**Density of states near the Fermi level, density and lattice parameter a in a set of crystals of space group I4mm that contain phosphorus**

This entry holds the density of states near the Fermi level, density and lattice parameter a of 9 crystals of space group I4mm that contain phosphorus, as calculated with PBE in VASP.

```
crystal,DOS within 0.2 eV of the Fermi level (states/eV per atom),density (g/cm³),a (Å)
KNi2PBr,0.711,4.336,3.681
BaFe2AsP,0.583,6.209,3.888
In2BSbP2,0.573,4.612,3.984
GaIn4As4P,0.562,6.335,3.992
GaIn2SbP2,0.543,5.845,4.053
CaFe2AsP,0.461,5.506,3.898
Pt6SbP,0.408,16.561,3.956
AlIn2SbP2,0.336,5.146,3.703
SnP,0.262,5.468,3.868
```

Across these crystals, the density does not follow the density of states near the Fermi level in any obvious way.